### Shear modulus and Debye temperature of crystals of four elements

Calculated shear modulus and Debye temperature for 14 crystals of four elements. Method PET-OMat-S, program UPET 0.3.1.

| crystal | structure | shear modulus (GPa) | elastic Debye temperature (K) |
|---|---|---|---|
| Co2Ni2SiGe | P3m1 | 44.5 | 349.4 |
| NiIrSiGe | Pmn2_1 | 70.3 | 362.1 |
| Cd5TeSe3S | Pm | 15.3 | 183.1 |
| YAg2B2C | I4/mmm | 26.6 | 278.1 |
| Hf5TiCr2N8 | I4/mmm | 133.1 | 519.7 |
| MnCrSeS | P3m1 | 33.2 | 319.0 |
| Hf3Ti2CrN6 | Pm | 134.6 | 552.1 |
| NiPdIrSi6 | Imm2 | 22.9 | 258.0 |
| HfFe2PbO6 | R3 | 52.7 | 371.5 |
| Fe2Ni8PdPt | P2/m | 82.3 | 411.6 |
| Ga2In4Sb3As3 | Pmn2_1 | 23.9 | 223.9 |
| NiIr2RuSi8 | Cm | 38.7 | 318.9 |
| CoCuPdPt | Pmmm | 61.7 | 305.5 |
| TaV2Mn3Sn2 | Amm2 | 56.0 | 328.2 |

The highest Debye temperature belongs to Hf3Ti2CrN6 (552.1 K) and the lowest to Cd5TeSe3S (183.1 K). Crystals with a higher Debye temperature mostly have a higher shear modulus as well. Co2Ni2SiGe and CoCuPdPt go against the trend. Debye temperature: 349.4 K and 305.5 K. Shear modulus: 44.5 GPa and 61.7 GPa, so the shear modulus of Co2Ni2SiGe is lower. Crystals that contain hafnium: 3, mean Debye temperature 481.1 K. All others: mean 303.4 K.